**Point defects in crystals that contain oxygen: gap between filled and empty levels and change in volume per atom**

The table below contains 14 point defects in crystals that contain oxygen. For each of them it gives the gap between filled and empty levels and change in volume per atom, which were calculated with r2SCAN using the unnamed code.

```
crystal    crystal structure                                           defect  gap between filled and empty levels (eV)  change in volume (%)
SiO2                    C2/c                       Yb-doped, cell of 24 atoms                                      0.24                12.318
HfO2                P4_2/nmc                       Gd-doped, cell of 24 atoms                                      0.00                 2.774
SrCaO4                    C2                       Ba-doped, cell of 54 atoms                                      3.63                 1.108
Y2O3                    Ia-3                       Ce-doped, cell of 40 atoms                                      0.87                 1.010
Cu2O                   Pn-3m                       Re-doped, cell of 24 atoms                                      0.29                 0.896
La2ScInO6             P2_1/c                       Sn-doped, cell of 40 atoms                                      0.00                 0.855
TiO2                P4_2/mnm                       Pt-doped, cell of 24 atoms                                      1.33                 0.786
MgZn2O3                 P3m1                       Ga-doped, cell of 48 atoms                                      0.00                 0.598
Ba2NbGaO6             P4/mmm                        F-doped, cell of 40 atoms                                      0.00                 0.353
Li2TaNbO6                 R3                       Ti-doped, cell of 40 atoms                                      0.00                -0.468
GdBi2ClO4             P4/mmm  12.5% Sn, −3% biaxial strain in the (001) plane                                      0.94                -0.572
LaNbO4                I4_1/a                                           25% Ce                                      0.99                -0.634
LaAlO3                  R-3c                       Sc-doped, cell of 40 atoms                                      4.26                -0.746
SrTiO3      cubic perovskite                        P-doped, cell of 40 atoms                                      0.00                -2.396
```

The gap between filled and empty levels does not follow the change in volume per atom in any clear way here. Of all crystals in the table, Yb-doped SiO2 has the largest change in volume per atom (12.318 %) and P-doped SrTiO3 the smallest (-2.396 %).